**Summary of density of states near the Fermi level and maximum atomic spin moment across crystals of space group P6_3/mmc**

Entries: 8 crystals of space group P6_3/mmc. Columns: density of states near the Fermi level and maximum atomic spin moment, as calculated with LDA in FLEUR MaX-R8.1. Structures were relaxed beforehand with PBE. The atomic mass column is taken from the formula and was not calculated.

| crystal | DOS within 0.2 eV of the Fermi level (states/eV per atom) | max. spin moment of an atom (μB) | mean atomic mass (u) |
|---|---|---|---|
| MnGaPt | 0.66 | 3.360 | 107 |
| Fe3Sn | 0.75 | 2.201 | 72 |
| CsCoCl3 | 0.92 | 2.449 | 60 |
| TiCuBi | 1.24 | 0.366 | 107 |
| FeSi | 1.26 | 1.276 | 42 |
| Mn3Sn | 1.28 | 1.516 | 71 |
| CsCuCl3 | 1.29 | 0.000 | 61 |
| GaRu3 | 1.49 | 0.000 | 93 |

- For Mn3Sn and CsCuCl3 the density of states near the Fermi level is close, 1.28 states/eV per atom against 1.29 states/eV per atom, while the maximum atomic spin moment clearly differs, 1.516 μB against 0.000 μB.
- Crystals with a higher density of states near the Fermi level mostly have a smaller maximum atomic spin moment.
- The comparison between Mn3Sn and TiCuBi breaks the pattern. The density of states near the Fermi level is 1.28 states/eV per atom for Mn3Sn and 1.24 states/eV per atom for TiCuBi, but the maximum atomic spin moment of Mn3Sn, 1.516 μB, is larger than the 0.366 μB found for TiCuBi.